For 14 crystals of space group Cm, the bulk modulus and transverse speed of sound were calculated with LDA using CP2K 2026.2, and the table gives the results.

```
crystal     bulk modulus (GPa)  transverse speed of sound (km/s)
GeSn2Te3Se               38.72                             1.581
ZnCd2HgSe4               58.37                             1.668
GeSn2TeSe3               50.96                             1.717
Sb4TeSe5                 43.99                             2.102
GaInAsN                  77.98                             2.247
Ga3InSb3As               55.96                             2.350
Ge2SnS3                  49.22                             2.358
Sc2GaInS6                57.01                             2.671
Al2GaSb2As               61.50                             2.770
Si6GeSn5                 58.02                             2.800
Si4GeSn3                 65.94                             2.890
Al4SbAs3                 68.70                             3.155
Sc2AlGaO6               171.75                             3.922
Si6GeSn                  85.57                             4.058
```

Where the transverse speed of sound is higher, the bulk modulus is usually higher too. The tendency fails for Ge2SnS3 and ZnCd2HgSe4. Although Ge2SnS3 has the higher transverse speed of sound, 2.358 km/s against 1.668 km/s, its bulk modulus of 49.22 GPa is lower than the 58.37 GPa of ZnCd2HgSe4. Likewise, the transverse speed of sound of Si6GeSn5 is higher than that of GaInAsN, 2.800 km/s against 2.247 km/s, yet the bulk modulus of Si6GeSn5 is lower, 58.02 GPa against 77.98 GPa. The highest bulk modulus in the table belongs to Sc2AlGaO6, at 171.75 GPa, and the lowest to GeSn2Te3Se, at 38.72 GPa. For the rest of the table the mean bulk modulus is 58.34 GPa, compared with 100.65 GPa for the 3 crystals that contain aluminium.